Computed density, density of states near the Fermi level, Fermi velocity and mean nearest-neighbour distance for crystals of space group P3m1

Listed below are 10 crystals of space group P3m1 together with their density, density of states near the Fermi level, Fermi velocity and mean nearest-neighbour distance. These values were obtained from PBE calculations in VASP.

\begin{tabular}{lrrrr}
\hline
crystal & density (g/cm³) & DOS within 0.2 eV of the Fermi level (states/eV per atom) & mean Fermi velocity (×10⁵ m/s) & mean nearest-neighbour distance (Å) \\
\hline
PdPtBiSb & 11.72 & 0.6 & 7.007 & 2.79 \\
AlRuW & 11.48 & 0.8 & 3.880 & 2.67 \\
WMoCO & 10.37 & 0.4 & 2.924 & 2.02 \\
InCuAg2 & 9.07 & 0.3 & 10.405 & 2.80 \\
NbMoN & 8.56 & 0.6 & 5.302 & 2.13 \\
Fe2NiCu & 8.34 & 0.8 & 3.176 & 2.51 \\
InAgSn & 7.86 & 0.4 & 9.660 & 3.00 \\
ZrMoCN & 7.58 & 0.7 & 3.068 & 2.23 \\
FeCuSe2 & 5.34 & 1.0 & 1.932 & 2.38 \\
ZnCuS2 & 4.22 & 0.5 & 3.681 & 2.30 \\
\hline
\end{tabular}

In general, crystals with a higher Fermi velocity also have a larger mean nearest-neighbour distance, although the relation is not strict. One exception is NbMoN, compared with Fe2NiCu. Although the Fermi velocity of NbMoN is higher (5.302 ×10⁵ m/s against 3.176 ×10⁵ m/s), its mean nearest-neighbour distance (2.13 Å) is smaller than that of Fe2NiCu (2.51 Å). The Fermi velocity ranges from 1.932 ×10⁵ m/s for FeCuSe2 to 10.405 ×10⁵ m/s for InCuAg2. Not every crystal considered here is necessarily one that can be made. Calculations of this kind do not decide that, and some of the crystals exist only on paper.